## Computed gap between filled and empty levels and distance to the site's neighbours of vanadium-doped crystals that contain silicon

We calculated the gap between filled and empty levels and distance to the site's neighbours of 8 vanadium-doped crystals that contain silicon with PBEsol. The calculations were run in GPAW, and the results are collected in the table below.

```
crystal   crystal structure                                                            defect  gap between filled and empty levels (eV)  mean distance to neighbours (Å)
WSi2                 P6_222                                         V-doped, cell of 27 atoms                                     0.000                             2.58
WMoSi4                   P2                                         V-doped, cell of 36 atoms                                     0.000                             2.58
W2MoSi6                C222                                         V-doped, cell of 36 atoms                                     0.000                             2.58
Si2Ge3Sn               Imm2                                         V-doped, cell of 30 atoms                                     0.119                             2.46
SiC                    Amm2  V-doped, +3% biaxial strain in the (001) plane, cell of 32 atoms                                     0.206                             2.05
SiGeO4                 Cmmm                                         V-doped, cell of 24 atoms                                     0.549                             1.91
Si2GeN4              P2_1/m                                         V-doped, cell of 28 atoms                                     0.222                             1.85
TiSi2O6                  C2                                         V-doped, cell of 36 atoms                                     0.076                             1.78
```

The 3 crystals that contain tungsten have a mean distance to the site's neighbours of 2.58 Å. For the others the mean is 2.01 Å. The gap between filled and empty levels and the distance to the site's neighbours tend to run in opposite directions here. Where the gap between filled and empty levels is larger, the distance to the site's neighbours is mostly smaller. V-doped SiC and V-doped TiSi2O6 show an exception. The gap between filled and empty levels is larger for V-doped SiC (0.206 eV, against 0.076 eV for V-doped TiSi2O6), yet the distance to the site's neighbours of V-doped SiC is larger: 2.05 Å against 1.78 Å.